Computed layer spacing, mean nearest-neighbour distance and interlayer binding energy for sheets that contain tellurium

For 8 sheets that contain tellurium, the layer spacing, mean nearest-neighbour distance and interlayer binding energy were calculated with MACE-MPA-0+D3(BJ) using MACE 0.3.16. The results are tabulated below.

| crystal | form | layer spacing (Å) | mean nearest-neighbour distance (Å) | binding energy of the two layers (J/m²) |
|---|---|---|---|---|
| MoTeS | turned 180°, S over a hollow | 6.4912 | 2.5236 | 0.47 |
| Ga2TeSe | parallel, Te over Se | 8.9002 | 2.5118 | 0.20 |
| HgPbTe2 | turned 180°, Te over Te | 9.0528 | 2.8987 | 0.19 |
| GaInTeSe | turned 180°, Te over Se | 9.2508 | 2.6402 | 0.19 |
| BiSbTe2S | turned 180°, Te over Sb | 9.9734 | 2.9702 | 0.39 |
| BiSbTe3 | turned 180°, Te over a deeper Te | 10.3003 | 3.0538 | 0.47 |
| BiSbTeSe2 | parallel, Se over Se | 10.6451 | 2.9037 | 0.20 |
| Sb2Te3 | parallel, Te over Te | 11.1473 | 3.0212 | 0.28 |

The mean nearest-neighbour distance ranged from 2.5118 Å for Ga2TeSe up to 3.0538 Å for BiSbTe3. The table showed a tendency for the layer spacing to be larger in crystals whose mean nearest-neighbour distance was larger. MoTeS and Ga2TeSe were one exception. Although MoTeS had the larger mean nearest-neighbour distance (2.5236 Å, against 2.5118 Å for Ga2TeSe), its layer spacing of 6.4912 Å was smaller than the 8.9002 Å of Ga2TeSe. The layer spacing of MoTeS (6.4912 Å) differed clearly from that of Ga2TeSe (8.9002 Å), even though their mean nearest-neighbour distance was nearly equal (2.5236 Å and 2.5118 Å).